# Table of effective electron mass, band gap and formation energy for crystals that contain rubidium

Table below has 14 crystals that contain rubidium. Columns: effective electron mass, band gap and formation energy. All values calculated with LDA in CP2K.

| crystal | electron mass (mₑ) | band gap (eV) | formation energy (eV/atom) |
|---|---|---|---|
| RbKIBr (R3m) | 0.319 | 3.743 | -1.94 |
| RbKAl2Cl8 (Cmmm) | 0.448 | 3.658 | -1.87 |
| Rb2CdCl2F2 (P4/mmm) | 0.467 | 3.188 | -2.22 |
| CsRbScTlCl6 (F-43m) | 1.203 | 3.005 | -2.09 |
| RbCdF3 (cubic perovskite) | 0.478 | 2.880 | -2.54 |
| Rb2CaSnBrCl5 (Amm2) | 0.578 | 2.499 | -1.96 |
| RbMnF3 (cubic perovskite) | 0.452 | 2.484 | -2.77 |
| RbKAl2Br8 (Cmmm) | 0.309 | 2.275 | -1.59 |
| RbKTe (half-Heusler) | 0.283 | 1.952 | -1.03 |
| Rb2Te (antifluorite) | 0.283 | 1.825 | -1.03 |
| Rb2Ca2SbAs (P4mm) | 0.225 | 1.525 | -0.87 |
| RbNiF3 (cubic perovskite) | 2.374 | 1.063 | -2.34 |
| CsRbAgSbCl6 (F-43m) | 0.347 | 0.865 | -1.46 |
| Rb2Sn2BrCl5 (Cmmm) | 0.101 | 0.401 | -1.52 |

Where the formation energy is higher, the effective electron mass is mostly smaller. CsRbScTlCl6 and RbMnF3 go against this. Formation energy: -2.09 eV/atom for CsRbScTlCl6, -2.77 eV/atom for RbMnF3. Effective electron mass: 1.203 mₑ for CsRbScTlCl6, 0.452 mₑ for RbMnF3. So CsRbScTlCl6 has the higher formation energy but the larger effective electron mass. Largest value of formation energy is for Rb2Ca2SbAs (-0.87 eV/atom). Smallest is for RbMnF3 (-2.77 eV/atom).